Crystals of space group P-6m2 and their volume per atom and density

Below are 6 crystals of space group P-6m2 with their volume per atom and density. The values come from calculations with revPBE, run in Quantum ESPRESSO. Mean atomic mass is fixed by the formula. It is not an output of the calculations.

```
crystal,volume per atom (Å³),density (g/cm³),mean atomic mass (u)
SiGe,22.21,3.765,50.4
Fe2PI,18.35,6.099,67.4
Co2PI,16.34,7.006,68.9
CoRu2Mo,13.84,10.707,89.3
Co2Ru4WMo,13.92,11.954,100.2
CoRu2W,14.01,13.185,111.2
```

The volume per atom ranges from 13.84 Å³ for CoRu2Mo to 22.21 Å³ for SiGe. The mean atomic mass and the volume per atom tend to move in opposite directions. A higher mean atomic mass mostly goes with a smaller volume per atom. Compare CoRu2W and CoRu2Mo. CoRu2W has a higher mean atomic mass, 111.2 u against 89.3 u. Yet its volume per atom is larger, 14.01 Å³ against 13.84 Å³. The 3 crystals that contain ruthenium have a mean volume per atom of 13.92 Å³. The others have a mean of 18.97 Å³.